Computed density and mean nearest-neighbour distance of crystals that contain bismuth

Using the unnamed code with r2SCAN, the density and mean nearest-neighbour distance were calculated for 7 crystals that contain bismuth, and the table below presents them side by side. The mean atomic mass given in the table is not a result of the calculations but follows directly from the chemical formula.

| crystal | structure | density (g/cm³) | mean atomic mass (u) | mean nearest-neighbour distance (Å) |
|---|---|---|---|---|
| Ba5SrGaBiO2 | Pmm2 | 5.72 | 108 | 2.90 |
| GaIn5BiP5 | Pmm2 | 5.24 | 84 | 2.56 |
| KBiO2 | R-3m | 6.67 | 70 | 2.52 |
| AuBiS2 | P-6m2 | 7.00 | 118 | 2.41 |
| LiZr2BiO6 | P4/mmm | 5.94 | 49 | 2.21 |
| TiAlBi2O6 | P4/mmm | 8.53 | 59 | 2.07 |
| Al3BiO6 | R3 | 6.42 | 39 | 1.92 |

The two ends of the table in mean nearest-neighbour distance are Ba5SrGaBiO2, with 2.90 Å, and Al3BiO6, with 1.92 Å, the former having the largest mean nearest-neighbour distance and the latter the smallest mean nearest-neighbour distance. The table suggests that the mean nearest-neighbour distance follows the mean atomic mass in the same direction, so that a higher mean atomic mass generally goes along with a larger mean nearest-neighbour distance. AuBiS2 and GaIn5BiP5 run against this tendency. AuBiS2 has the higher mean atomic mass (118 u against 84 u), while its mean nearest-neighbour distance of 2.41 Å is smaller than the 2.56 Å of GaIn5BiP5.